For 13 films that contain oxygen, the table gives the surface energy and band gap that FLEUR yields at the PBE level.

| crystal | crystal structure | film | surface energy (J/m²) | band gap (eV) |
|---|---|---|---|---|
| LiInO(110) | P4/mmm | 4.3 Å | 0.438 | 0.00 |
| ZrO2(100) | P4_2/nmc | 16.3 Å | 1.083 | 3.42 |
| VO2(100) | P4_2/mnm | 11.5 Å | 0.431 | 0.00 |
| Ti2O(11-20) | CdI2 type | 7.4 Å | 2.132 | 0.00 |
| ZnSnO3(100) | C2/m | 12.6 Å | 0.570 | 0.66 |
| CaO(110) | rock salt | 8.6 Å | 1.500 | 2.09 |
| CdO(110) | zinc blende | 14.6 Å | 0.684 | 0.36 |
| MgO(001) | rock salt | 6.4 Å | 0.878 | 3.49 |
| Li2O(111) | antifluorite | 10.7 Å | 0.536 | 3.16 |
| CaPbO2(100) | Pmma | 7.4 Å | 0.329 | 1.47 |
| MgCd2O3(10-10) | P-3m1 | 11.2 Å | 1.608 | 0.00 |
| ZnO(110) | rock salt | 10.7 Å | 1.380 | 0.00 |
| MgZnO2(11-20) | R-3m | 9.1 Å | 1.661 | 1.10 |

We find no clear link between the band gap and the surface energy in this set.